We consider 13 films with (010) faces. Their ionisation energy, electron affinity and surface energy were computed in VASP at the PBEsol level and are listed below.

```
crystal	crystal structure	film	ionisation energy (eV)	electron affinity (eV)	surface energy (J/m²)
CaPbF4(010)	P2_1/m	7.5 Å	6.65	1.95	0.419
BaSeO3(010)	P2_1/m	5.6 Å	6.26	1.84	0.445
HfTiSe4(010)	Pc	19.4 Å	5.69	5.44	0.968
AlGa2In2P5(010)	Cm	4.0 Å	5.60	3.76	0.646
AlGa5P6(010)	Cm	17.3 Å	5.37	4.43	0.879
AlGa2AsP2(010)	Cm	7.8 Å	5.36	4.27	0.842
AlGaIn3P5(010)	Cm	6.0 Å	5.36	4.83	0.814
Ga5InP6(010)	Cm	17.5 Å	5.29	4.37	0.842
AgBi2S3Br(010)	P2_1/m	10.0 Å	5.28	4.17	0.440
GaAlAs2(010)	Pmc2_1	20.8 Å	5.08	3.99	0.712
AlInCu2O4(010)	C2/m	4.6 Å	4.75	4.33	1.087
RuTeSe(010)	Pmn2_1	18.5 Å	4.63	4.61	1.231
Ge4SnTe5(010)	Cm	4.2 Å	4.40	4.04	0.285
```

Of all entries, RuTeSe(010) has the highest surface energy (1.231 J/m²). At the other end stands Ge4SnTe5(010), with 0.285 J/m². The electron affinity and the surface energy tend to rise together. Where the electron affinity is larger, the surface energy is mostly higher too.

AlGaIn3P5(010) is an exception. Its electron affinity is larger than that of AlInCu2O4(010) (4.83 eV against 4.33 eV). Yet its surface energy, 0.814 J/m², is lower than that of AlInCu2O4(010), 1.087 J/m². Compare GaAlAs2(010) and Ge4SnTe5(010). Their electron affinity is nearly the same, 3.99 eV and 4.04 eV. Their surface energy, however, differs clearly: 0.712 J/m² and 0.285 J/m².